Computed maximum atomic spin moment and distance to the site's neighbours across lithium-doped crystals

Below are 13 lithium-doped crystals with their maximum atomic spin moment and distance to the site's neighbours. Each value was computed in the unnamed code at the r2SCAN level.

| crystal | crystal structure | defect | max. spin moment of an atom (μB) | mean distance to neighbours (Å) |
|---|---|---|---|---|
| In2O3 | R-3c | Li-doped, cell of 30 atoms | 0.374 | 2.22 |
| ZnSiN2 | I-42d | Li-doped, cell of 32 atoms | 0.141 | 2.07 |
| AlN | wurtzite | Li-doped, cell of 72 atoms | 0.460 | 2.06 |
| GeO2 | rutile | Li-doped, cell of 24 atoms | 0.372 | 1.97 |
| La2MgMnO6 | R-3 | Li-doped, cell of 40 atoms | 2.528 | 2.04 |
| SiC | P3m1 | Li-doped, cell of 70 atoms | 0.382 | 2.09 |
| Mg2ZnO3 | P2/m | Li-doped, cell of 48 atoms | 0.085 | 2.15 |
| MnPd | CsCl type | Li-doped, cell of 32 atoms | 4.295 | 2.70 |
| MgS | P6_3mc | Li-doped, cell of 48 atoms | 0.168 | 2.46 |
| Ge3N4 | P6_3/m | Li-doped, cell of 42 atoms | 0.628 | 1.91 |
| Fe | bcc | Li-doped, cell of 32 atoms | 2.859 | 2.47 |
| GeNi2O4 | spinel | Li-doped, cell of 28 atoms | 1.646 | 2.07 |
| InGaZnO4 | R3m | Li-doped, cell of 49 atoms | 0.244 | 2.05 |

Of all entries, Li-doped MnPd shows the largest distance to the site's neighbours, 2.70 Å. At the other end is Li-doped Ge3N4, with 1.91 Å. The distance to the site's neighbours and the maximum atomic spin moment show no clear relation in this table.